**Sheets that contain sulfur: layer spacing, mean nearest-neighbour distance and interlayer binding energy**

Each of the 9 sheets that contain sulfur in the table was calculated with PET-OMat-S+D3(BJ) using UPET 0.3.1, and the columns give their layer spacing, mean nearest-neighbour distance and interlayer binding energy.

| crystal | form | layer spacing (Å) | mean nearest-neighbour distance (Å) | binding energy of the two layers (J/m²) |
|---|---|---|---|---|
| SiS2 | parallel, S over S | 6.42 | 2.30 | 0.22 |
| PtS2 | turned 180°, S over S | 5.92 | 2.39 | 0.25 |
| MoS2 | turned 180°, S over Mo | 6.12 | 2.40 | 0.46 |
| WS2 | turned 180°, S over W | 6.16 | 2.41 | 0.51 |
| PtSeS | turned 180°, Se over S | 5.97 | 2.44 | 0.30 |
| WTeS | parallel, S over Te | 7.04 | 2.52 | 0.41 |
| ZrS2 | parallel, S over Zr | 5.85 | 2.56 | 0.35 |
| HfSeS | parallel, Se over S | 6.54 | 2.58 | 0.25 |
| Bi2Se2S | parallel, Se over S | 9.46 | 2.87 | 0.33 |

Between the interlayer binding energy and the mean nearest-neighbour distance there is no clear relation in this table. The highest interlayer binding energy in the table belongs to WS2 (0.51 J/m²), the lowest to SiS2 (0.22 J/m²).